## Crystals of space group I4/mmm that contain palladium: calculated density of states near the Fermi level and mean nearest-neighbour distance

For 13 crystals of space group I4/mmm that contain palladium, the density of states near the Fermi level and mean nearest-neighbour distance given in the table were obtained from PBE calculations performed with Quantum ESPRESSO 7.5. The column of mean atomic masses is derived from the formulas and is not a result of the calculations.

| crystal | DOS within 0.2 eV of the Fermi level (states/eV per atom) | mean nearest-neighbour distance (Å) | mean atomic mass (u) |
|---|---|---|---|
| Pd2Pt | 2.107 | 2.7880 | 136.0 |
| Pd3Pt5 | 1.897 | 2.7944 | 161.8 |
| Ni5Pd3 | 1.656 | 2.6068 | 76.6 |
| PdIr2 | 1.334 | 2.6893 | 163.6 |
| VPd3 | 0.852 | 2.7389 | 92.6 |
| HfPd2 | 0.618 | 2.8058 | 130.4 |
| CaPd2Ge2 | 0.523 | 2.6841 | 79.6 |
| YPd2Si2 | 0.496 | 2.5502 | 71.6 |
| AuPdSn | 0.465 | 2.7910 | 140.7 |
| Au5Pd3 | 0.438 | 2.8649 | 163.0 |
| CaPd2As2 | 0.390 | 2.6822 | 80.6 |
| TaPd3 | 0.369 | 2.7777 | 125.1 |
| Co2PdSi6 | 0.282 | 2.3325 | 43.6 |

Of all entries, Au5Pd3 shows the largest mean nearest-neighbour distance, 2.8649 Å, and Co2PdSi6 the smallest, 2.3325 Å. Across the table, the mean nearest-neighbour distance generally follows the mean atomic mass: where the mean atomic mass is higher, the mean nearest-neighbour distance is usually larger too. This trend does not hold for every pair, however. Of PdIr2 and HfPd2, PdIr2 has the higher mean atomic mass (163.6 u against 130.4 u), yet its mean nearest-neighbour distance (2.6893 Å) is smaller than that of HfPd2 (2.8058 Å).